### Elemental crystals: elastic constant C13, elastic constant C11 and minimum optical phonon frequency

We ran EAM calculations in LAMMPS 22 Jul 2025 for 7 elemental crystals, and the table gives their elastic constant C13, elastic constant C11 and minimum optical phonon frequency.

| crystal | structure | C13 (GPa) | C11 (GPa) | min. optical phonon at Γ (cm⁻¹) |
|---|---|---|---|---|
| Ru | hcp | 335.08 | 681.60 | 159.4 |
| Re | hcp | 233.99 | 611.72 | 126.9 |
| Pd | P6_3/mmc | 140.75 | 273.63 | 58.9 |
| Ta | P6/mmm | 82.38 | 260.90 | -104.8 |
| Au | hcp | 132.62 | 211.94 | 47.0 |
| Au | P6_3/mmc | 135.38 | 210.04 | 34.1 |
| Ti | P6/mmm | 47.24 | 178.72 | -91.6 |

There is a tendency for the elastic constant C11 to be higher in crystals whose elastic constant C13 is higher. The tendency does not hold for Au (P6_3/mmc) and Ta. The elastic constant C13 of Au (P6_3/mmc) is higher, at 135.38 GPa against 82.38 GPa, but its elastic constant C11 is lower: 210.04 GPa against 260.90 GPa. The elastic constant C11 ranges from 178.72 GPa for Ti up to 681.60 GPa for Ru. We record imaginary phonon frequencies as negative numbers in the table. A structure with any of these is not stable in this form.